Calculated density of states near the Fermi level and work function for films with (11-20) faces

The table lists density of states near the Fermi level and work function for 11 films with (11-20) faces. All values were calculated with PBEsol in Quantum ESPRESSO 7.5.

| crystal | crystal structure | film | DOS within 0.2 eV of the Fermi level (states/eV per atom) | work function (eV) |
|---|---|---|---|---|
| AlB2(11-20) | P6/mmm | 10.5 Å | 0.2 | 4.76 |
| Li2Pt(11-20) | P6/mmm | 6.3 Å | 0.3 | 3.82 |
| CaMgSi4(11-20) | – | 8 Å, Mg at the surface | 0.3 | 4.66 |
| BaSi2(11-20) | P6/mmm | 10.3 Å | 0.3 | 3.12 |
| Ga2CuSiN4(11-20) | P-6m2 | 4.8 Å | 0.4 | 5.25 |
| TiAlN2(11-20) | R-3m | 7.2 Å | 0.4 | 3.78 |
| TaP(11-20) | WC type | 13.1 Å | 0.4 | 4.22 |
| Al4In6As5P5(11-20) | – | 10 Å, Al at the surface | 0.5 | 4.75 |
| TiAl2Ni3(11-20) | P-3m1 | 6.1 Å | 0.6 | 4.65 |
| TiAlMoC(11-20) | P-3m1 | 6.0 Å | 0.8 | 3.70 |
| Zr4AlPb(11-20) | P-6m2 | 5.0 Å | 1.4 | 4.10 |

The largest work function is that of Ga2CuSiN4(11-20), at 5.25 eV. The smallest work function is that of BaSi2(11-20), at 3.12 eV. Density of states near the Fermi level says little about work function in this set. No clear pattern shows.